**The lattice parameter a and effective electron mass of some crystals of space group I-42d**

For 8 crystals of space group I-42d, we worked out the lattice parameter a and effective electron mass. The method was PBE, and the program was CP2K. The table shows the values.

| crystal | a (Å) | electron mass (mₑ) |
|---|---|---|
| GeO2 | 5.1301 | 0.52 |
| LiBS2 | 5.3894 | 0.43 |
| AlCuS2 | 5.3474 | 0.21 |
| MgGeP2 | 5.8160 | 0.15 |
| AlCuSe2 | 5.6763 | 0.11 |
| AlCuTe2 | 6.1311 | 0.10 |
| CdGeP2 | 5.8287 | 0.06 |
| MgGeAs2 | 6.0360 | 0.05 |

There is a trend in the table. Crystals with a larger effective electron mass tend to have a smaller lattice parameter a. LiBS2 does not fit the trend when compared with AlCuS2. It has the larger effective electron mass of the two (0.43 mₑ and 0.21 mₑ). However, its lattice parameter a is larger (5.3894 Å and 5.3474 Å). In the series AlCuS2 5.3474 Å, AlCuSe2 5.6763 Å, AlCuTe2 6.1311 Å, one element moves down its group. The lattice parameter a goes up every time. In the table, the lattice parameter a ranges from 5.1301 Å for GeO2 to 6.1311 Å for AlCuTe2. So AlCuTe2 has the largest lattice parameter a and GeO2 the smallest lattice parameter a.